**Gap between filled and empty levels, maximum shift of a host atom and defect formation energy for a set of point defects in crystals that contain aluminium**

Here are 8 point defects in crystals that contain aluminium with their gap between filled and empty levels, maximum shift of a host atom and defect formation energy, all calculated with PBE in VASP.

```
crystal	crystal structure	defect	gap between filled and empty levels (eV)	max. shift of a host atom (Å)	defect formation energy (eV)
Al2GaN3	Cmc2_1	Al-on-Ga antisite, cell of 24 atoms	3.296	0.056	-1.909
Al3GaIn2N6	P3m1	H interstitial, cell of 37 atoms	0.000	0.260	1.514
AlIn2As3	I-4m2	As-on-In antisite, cell of 30 atoms	0.516	0.031	1.535
AlInAsP	Pmm2	As-on-In antisite, cell of 32 atoms	0.422	0.046	1.632
AlGaIn2N4	Cm	N vacancy (site 6 of 8), cell of 31 atoms	0.000	0.398	2.545
Al2GaInO6	R3	Ga-on-Al antisite (site 2 of 2), cell of 40 atoms	2.886	0.073	3.017
Sc3AlGa2N6	C2/m	Ga vacancy, cell of 35 atoms	0.000	0.142	5.126
AlBN2	Cm	B vacancy (site 2 of 2), −0.5% biaxial strain in the (001) plane, cell of 31 atoms	0.000	0.294	7.673
```

I see a tendency for the gap between filled and empty levels to be smaller in crystals whose maximum shift of a host atom is larger. Compare the Al-on-Ga antisite in Al2GaN3 with the As-on-In antisite in AlIn2As3. The maximum shift of a host atom is 0.056 Å for the Al-on-Ga antisite in Al2GaN3 and 0.031 Å for the As-on-In antisite in AlIn2As3. The gap between filled and empty levels is 3.296 eV and 0.516 eV. So the Al-on-Ga antisite in Al2GaN3 has the larger maximum shift of a host atom and yet the larger gap between filled and empty levels.

Each defect is neutral, and its energy is for atoms exchanged with the pure elements.